Below are 17 films that contain arsenic, each with its electron affinity, minimum direct gap and ionisation energy as calculated with PBE in CP2K. Structure relaxation was done separately, with PBEsol.

| crystal | crystal structure | film | electron affinity (eV) | minimum direct gap (eV) | ionisation energy (eV) |
|---|---|---|---|---|---|
| Al2AsP(11-20) | R3m | 5.9 Å | 5.17 | 0.313 | 5.48 |
| AlGa2AsP2(010) | Imm2 | 5.9 Å | 5.13 | 0.629 | 5.40 |
| Al2GaAs3(11-20) | P3m1 | 6.0 Å | 5.03 | 0.462 | 5.28 |
| Al3InAs4(010) | Cm | 6.1 Å | 4.79 | 0.396 | 5.14 |
| GaIn2As3(100) | Imm2 | 6.3 Å | 4.53 | 0.821 | 4.88 |
| In3SbAsP(11-20) | P3m1 | 6.5 Å | 4.49 | 0.598 | 4.91 |
| Cd2AsBr(11-20) | P3m1 | 8.3 Å | 4.49 | 0.523 | 4.90 |
| B3BiSbAs(11-20) | P3m1 | 7.3 Å | 4.27 | 0.637 | 4.57 |
| In6AsP5(010) | Cm | 12.5 Å | 4.20 | 1.020 | 5.22 |
| AlGa3As2P2(010) | Cm | 7.9 Å | 4.15 | 1.569 | 5.30 |
| Al2In3SbAs4(010) | Cm | 8.5 Å | 3.98 | 1.238 | 5.04 |
| Ga5SbAs4(100) | Imm2 | 8.1 Å | 3.89 | 0.931 | 4.82 |
| AlIn2SbAs2(11-20) | P3m1 | 8.6 Å | 3.89 | 1.072 | 4.91 |
| In3AsPN(11-20) | P3m1 | 4.0 Å | 3.83 | 1.631 | 5.43 |
| Ga3Sb2As(11-20) | P3m1 | 4.2 Å | 3.79 | 1.421 | 4.91 |
| In3As2N(100) | Imm2 | 4.0 Å | 3.65 | 1.761 | 5.22 |
| AlGaIn3As5(010) | Cm | 4.2 Å | 3.59 | 1.641 | 5.23 |

Crystals with a larger electron affinity mostly have a smaller minimum direct gap. AlGa3As2P2(010) and Ga5SbAs4(100) go against this. AlGa3As2P2(010) has the larger electron affinity, 4.15 eV to 3.89 eV, while its minimum direct gap of 1.569 eV is larger than the 0.931 eV of Ga5SbAs4(100). The same thing happens with AlGa2AsP2(010) and Al3InAs4(010). The electron affinity of AlGa2AsP2(010) is larger (5.13 eV against 4.79 eV), but its minimum direct gap, 0.629 eV, is larger than that of Al3InAs4(010), which is 0.396 eV. The electron affinity of Ga5SbAs4(100) is 3.89 eV, that of In3AsPN(11-20) 3.83 eV, close to each other. Yet the minimum direct gap is 0.931 eV for Ga5SbAs4(100) and 1.631 eV for In3AsPN(11-20).